Films that contain nitrogen: computed ionisation energy, electron affinity and minimum direct gap

Calculations with LDA, carried out in CP2K, give the ionisation energy, electron affinity and minimum direct gap of the 12 films that contain nitrogen listed below. Structural relaxation had already been done with PBEsol, and the calculations use those structures.

| crystal | crystal structure | film | ionisation energy (eV) | electron affinity (eV) | minimum direct gap (eV) |
|---|---|---|---|---|---|
| Sc2GaN3(001) | I4/mmm | 13.2 Å | 3.866 | 3.70 | 0.2 |
| HgSnN2(11-20) | P3m1 | 5.3 Å | 5.632 | 5.39 | 0.5 |
| Sc3Ga2N5(110) | I4/mmm | 8.8 Å | 4.287 | 3.61 | 0.7 |
| YGa2InN4(010) | – | 12 Å, Y at the surface | 3.344 | 2.64 | 0.7 |
| InAlN2(110) | I-42d | 5.0 Å | 5.327 | 4.66 | 0.7 |
| Sc2AlN3(100) | Cmc2_1 | 5.3 Å | 3.191 | 2.32 | 0.9 |
| MgGeN2(11-20) | R3m | 6.4 Å | 5.320 | 4.35 | 1.0 |
| ScGa2InN4(010) | – | 12 Å, Sc at the surface | 3.783 | 2.78 | 1.0 |
| B4PN3(010) | Cm | 4.1 Å | 6.389 | 4.86 | 1.6 |
| GaN(110) | zinc blende | 6.4 Å | 6.138 | 4.53 | 1.7 |
| TiSiN2O(010) | Cc | 5.8 Å | 5.559 | 3.62 | 1.9 |
| Ga3AlN4(11-20) | P3m1 | 6.3 Å | 6.213 | 4.18 | 2.0 |

The electron affinity spans from 2.32 eV for Sc2AlN3(100) up to 5.39 eV for HgSnN2(11-20). In most cases, a crystal with a higher ionisation energy also has a larger electron affinity. Ga3AlN4(11-20) and InAlN2(110) run against this tendency: the ionisation energy of Ga3AlN4(11-20) is higher (6.213 eV against 5.327 eV), yet its electron affinity is smaller (4.18 eV against 4.66 eV). For HgSnN2(11-20), the ionisation energy is 5.632 eV and the electron affinity is 5.39 eV. For TiSiN2O(010), the ionisation energy is nearly the same at 5.559 eV, while the electron affinity is clearly different at 3.62 eV. A mean electron affinity of 3.10 eV is found for the 4 crystals that contain scandium, compared with 4.28 eV for the others.